Crystals of three elements: density, volume per atom and maximum zone-centre phonon frequency without LO shift

We calculated the density, volume per atom and maximum zone-centre phonon frequency without LO shift of 8 crystals of three elements with MACE-MPA-0, using MACE 0.3.16. The results are listed below.

| crystal | density (g/cm³) | volume per atom (Å³) | max. phonon at Γ, no LO shift (cm⁻¹) |
|---|---|---|---|
| Sc2InP3 (P-6m2) | 4.1 | 19.9 | 305.76 |
| Cr3SiP (P-42_1m) | 5.4 | 13.3 | 404.92 |
| Mn3Cu2O5 (R-3m) | 5.8 | 10.7 | 378.67 |
| TiAlCo2 (P4/mmm) | 6.4 | 12.5 | 366.81 |
| FeTeS (P2_1/c) | 7.2 | 16.5 | 345.60 |
| LuYO3 (I4/mcm) | 7.4 | 13.9 | 823.91 |
| Hf5TaC4 (P-3m1) | 12.6 | 14.8 | 606.63 |
| Pt3SiGe (Cmcm) | 14.3 | 15.9 | 287.13 |

The density is highest for Pt3SiGe, at 14.3 g/cm³, and lowest for Sc2InP3, at 4.1 g/cm³. Sorting the rows by density leaves the volume per atom without any recognisable pattern. The relation used here is density = 1.6605 × mean atomic mass / volume per atom, with mass in u, volume in Å³ and density in g/cm³.